For 7 films with (311) faces, the electron affinity, ionisation energy and band gap were calculated with r2SCAN using the unnamed code, and the results are collected below.

```
crystal     crystal structure              film  electron affinity (eV)  ionisation energy (eV)  band gap (eV)
Mg2Si(311)       antifluorite            11.4 Å                   3.514                    3.71           0.19
Li2O(311)        antifluorite            18.0 Å                   1.214                    4.33           3.12
MoO2(311)            fluorite             8.9 Å                   4.059                    4.89           0.83
Si(311)               diamond  13.1 Å, H-capped                   3.744                    4.99           1.25
Cu2O(311)               Pn-3m             5.1 Å                   4.414                    5.32           0.90
SrF2(311)            fluorite            10.6 Å                   1.060                    7.23           6.17
CaF2(311)            fluorite            16.3 Å                   1.063                    7.67           6.61
```

In general, where the band gap is larger, the ionisation energy is higher too, with some exceptions. Li2O(311) does not fit this tendency. Its band gap is larger than that of Cu2O(311) (3.12 eV against 0.90 eV), yet its ionisation energy is lower (4.33 eV against 5.32 eV).